### Calculated ionisation energy and mean nearest-neighbour distance of films with (100) faces

Listed below are the ionisation energy and mean nearest-neighbour distance of 9 films with (100) faces, as calculated using PBEsol and the Quantum ESPRESSO code.

\begin{tabular}{lrrrr}
\hline
crystal & crystal structure & film & ionisation energy (eV) & mean nearest-neighbour distance (Å) \\
\hline
PtGeSe(100) & Pca2\_1 & 9.0 Å & 4.79 & 2.4100 \\
PbS2(100) & I4/mcm & 6.1 Å & 4.79 & 2.3518 \\
Al3GaInAs5(100) & Imm2 & 8.1 Å & 5.06 & 2.4596 \\
HfTiO4(100) & C2 & 9.7 Å & 7.66 & 1.8822 \\
Rb5Sr2Bi3(100) & I4/mmm & 11.7 Å & 2.50 & 3.5492 \\
InCd2CuS4(100) & I-42m & 11.3 Å & 4.95 & 2.3664 \\
Al2O3(100) & C2/m & 11.5 Å & 6.97 & 1.7918 \\
TiO2(100) & – & 12 Å, O at the surface & 6.08 & 1.8432 \\
AlGaInN3(100) & C2/m & 22.5 Å & 6.56 & 2.0595 \\
\hline
\end{tabular}

The ionisation energy is highest for HfTiO4(100) (7.66 eV) and lowest for Rb5Sr2Bi3(100) (2.50 eV). In general, a higher ionisation energy is accompanied by a smaller mean nearest-neighbour distance.

Not all crystals follow this pattern. The ionisation energy is higher for Al3GaInAs5(100) (5.06 eV) than for PbS2(100) (4.79 eV), whereas the mean nearest-neighbour distance of Al3GaInAs5(100) (2.4596 Å) is larger than that of PbS2(100) (2.3518 Å). Those 3 crystals that contain oxygen show a mean ionisation energy of 6.90 eV, whereas the others show 4.78 eV.